Crystals of space group P3m1 and their computed density and mean nearest-neighbour distance

I calculated the density and mean nearest-neighbour distance of 9 crystals of space group P3m1 with r2SCAN+D3(BJ), using GPAW 26.7.0, and put the results in the table below. The mean atomic mass in the table is taken from the formula and is not a calculation result.

```
crystal      density (g/cm³)  mean atomic mass (u)  mean nearest-neighbour distance (Å)
Mg2SeS                  2.75                    40                                 2.47
Ga7InSe8                5.10                    77                                 2.47
Al3GaAs2P2              3.51                    45                                 2.39
Bi5SbTe5Se4             7.40                   141                                 2.99
GaIn2Sb2As              5.65                   103                                 2.63
Al2Ga2Se3S              4.02                    58                                 2.42
AlGa2P2N                3.92                    40                                 2.13
Bi8TeSe3                8.87                   170                                 3.02
AlCuTe2                 5.30                    86                                 2.55
```

Of all the entries, Bi8TeSe3 comes out with the largest mean nearest-neighbour distance (3.02 Å), while the smallest mean nearest-neighbour distance belongs to AlGa2P2N (2.13 Å). I see a tendency for a higher mean atomic mass to come with a larger mean nearest-neighbour distance, with a few entries that don't follow it. I'd point to Al3GaAs2P2 and Mg2SeS as one exception. The mean atomic mass is 45 u for Al3GaAs2P2 and 40 u for Mg2SeS, while the mean nearest-neighbour distance is 2.39 Å for Al3GaAs2P2 and 2.47 Å for Mg2SeS, so the mean nearest-neighbour distance of Al3GaAs2P2 is smaller despite its higher mean atomic mass.